**Crystals with the zinc-blende structure, volume per atom, band gap and density**

Computed with BEEF-vdW (VASP): volume per atom, band gap and density for 10 crystals with the zinc-blende structure.

```
crystal,volume per atom (Å³),band gap (eV),density (g/cm³)
CoN,9.747,0.0,6.2
NiN,10.322,0.0,5.8
GaN,11.883,1.6,5.9
GaP,20.996,1.6,4.0
SiGe,22.056,0.8,3.8
BeTe,23.001,2.2,4.9
TaGe,25.320,0.0,8.3
InP,26.744,0.4,4.5
InAs,30.257,0.0,5.2
CaTe,45.683,3.1,3.0
```

NiN and GaN have nearly the same density (5.8 g/cm³, 5.9 g/cm³) but clearly different band gap: 0.0 eV vs 1.6 eV. Where the density is higher, the band gap is mostly smaller. One exception is BeTe. Its density is higher than that of SiGe (4.9 g/cm³ vs 3.8 g/cm³), but its band gap is larger (2.2 eV vs 0.8 eV).